## Band gap, surface energy, mean nearest-neighbour distance and electron affinity of films with (100) faces

Here we look at 11 films with (100) faces. The table shows their band gap, surface energy, mean nearest-neighbour distance and electron affinity. We calculated these values with r2SCAN, using the unnamed code.

| crystal | crystal structure | film | band gap (eV) | surface energy (J/m²) | mean nearest-neighbour distance (Å) | electron affinity (eV) |
|---|---|---|---|---|---|---|
| KAgSb2S4(100) | C2 | 10.2 Å | 1.69 | 0.18 | 2.531 | 3.5 |
| Ag2HgGeSe4(100) | I-42m | 8.8 Å | 0.66 | 0.44 | 2.446 | 5.2 |
| CuSbS2(100) | Pnma | 6.0 Å | 0.29 | 0.47 | 2.361 | 4.8 |
| ScPO4(100) | I-4 | 14.3 Å | 3.34 | 0.94 | 1.593 | 3.7 |
| Li2ScInO4(100) | I-4m2 | 8.5 Å | 3.15 | 0.96 | 2.093 | 2.3 |
| ZrO2(100) | P4_2/nmc | 3.6 Å | 4.08 | 1.04 | 1.988 | 2.4 |
| Li3SbO4(100) | I4/mmm | 6.2 Å | 2.14 | 0.78 | 1.976 | 3.8 |
| Pb3O4(100) | Pbam | 17.0 Å | 1.53 | 0.32 | 2.220 | 4.7 |
| SrBiIO2(100) | Cmcm | 11.7 Å | 2.04 | 0.87 | 2.449 | 4.2 |
| TiO2(100) | Pbcn | 11.3 Å | 2.90 | 1.47 | 1.846 | 5.2 |
| V2O5(100) | Pmmn | 3.5 Å | 2.82 | 0.46 | 1.666 | 5.2 |

There is a tendency in the table. Crystals with a higher surface energy generally show a larger band gap. It holds for most crystals, but not necessarily for all. Here is one exception. The surface energy of CuSbS2(100) is 0.47 J/m², and that of KAgSb2S4(100) is 0.18 J/m². So CuSbS2(100) has the higher surface energy. But the band gap of CuSbS2(100) is smaller: 0.29 eV, compared with 1.69 eV for KAgSb2S4(100). Which crystal has the largest band gap? The answer is ZrO2(100), with 4.08 eV. The smallest band gap is found for CuSbS2(100), with 0.29 eV. Some crystals contain oxygen. There are 8 of them. On average, their band gap is 2.75 eV. For the others, the average is 0.88 eV.